## Comparison of point defects in crystals that contain silver by maximum atomic spin moment and gap between filled and empty levels

For 6 point defects in crystals that contain silver, the table gives the maximum atomic spin moment and gap between filled and empty levels. These are calculated values, obtained with HSE06 in VASP 6.6.1. The crystal structures were relaxed beforehand with r2SCAN, a different method from the one used for the values here.

| crystal | crystal structure | defect | max. spin moment of an atom (μB) | gap between filled and empty levels (eV) |
|---|---|---|---|---|
| TaCr3Ag2S8 | R-3m | Cr-on-Ag antisite, cell of 28 atoms | 3.90 | 0.18 |
| Na3AgS2 | Ibam | S-on-Ag antisite, cell of 24 atoms | 0.31 | 1.01 |
| AlAgTe2 | I-42d | 12.5% Hg | 0.25 | 0.00 |
| Ag3SeNO3 | R3c | Br-doped, cell of 32 atoms | 0.24 | 0.00 |
| KAgO2 | Cmcm | 25% Sr | 0.24 | 0.16 |
| In5AgSe4S4 | P-42m | Zn-doped, cell of 28 atoms | 0.17 | 0.00 |

By and large, the maximum atomic spin moment and the gap between filled and empty levels rise together here: where the maximum atomic spin moment is larger, the gap between filled and empty levels is usually larger too. Compare AlAgTe2 with 12.5% Hg with KAgO2 with 25% Sr. The maximum atomic spin moment is 0.25 μB for AlAgTe2 with 12.5% Hg and 0.24 μB for KAgO2 with 25% Sr, so AlAgTe2 with 12.5% Hg has the larger maximum atomic spin moment. Even so, its gap between filled and empty levels is smaller: 0.00 eV against 0.16 eV. A mean gap between filled and empty levels of 0.40 eV is found for the 3 crystals that contain sulfur, against 0.05 eV for the remaining ones.